For 11 crystals that contain silicon, we report the minimum direct gaps as obtained from calculations with GLLB-SC, run in GPAW. The geometries come from an earlier relaxation with r2SCAN and were kept as they were for the present calculations. The mean atomic mass is included for reference and comes from the formula, not from the calculations.

| crystal | structure | minimum direct gap (eV) | mean atomic mass (u) |
|---|---|---|---|
| Mg2SiO4 | Pnma | 8.6 | 20.10 |
| Sr2SiO4 | I4/mmm | 8.2 | 38.19 |
| TiSi3O8 | P3m1 | 6.9 | 21.68 |
| Zr3SiO8 | Pmmm | 3.8 | 35.81 |
| SiGe5N8 | F-43m | 3.8 | 35.95 |
| TiSiO4 | Cmmm | 3.0 | 23.32 |
| Si13Ge | Cm | 1.2 | 31.27 |
| Si4Sn | C2/m | 0.7 | 46.21 |
| SiSn | I2_12_12_1 | 0.6 | 73.40 |
| Ba2Si | antifluorite | 0.6 | 100.92 |
| SiSn | Pnnm | 0.5 | 73.40 |

As a rule, though not without exceptions, the crystals whose minimum direct gap is larger are those whose mean atomic mass is lower. One departure from this trend is Sr2SiO4: its minimum direct gap of 8.2 eV is larger than that of TiSiO4 (3.0 eV), yet its mean atomic mass, 38.19 u, is higher than the 23.32 u of TiSiO4. Taken together, the 5 crystals in the table that contain oxygen reach a mean minimum direct gap of 6.1 eV, while the others average 1.2 eV. The minimum direct gap ranges from 0.5 eV for SiSn (Pnnm) up to 8.6 eV for Mg2SiO4.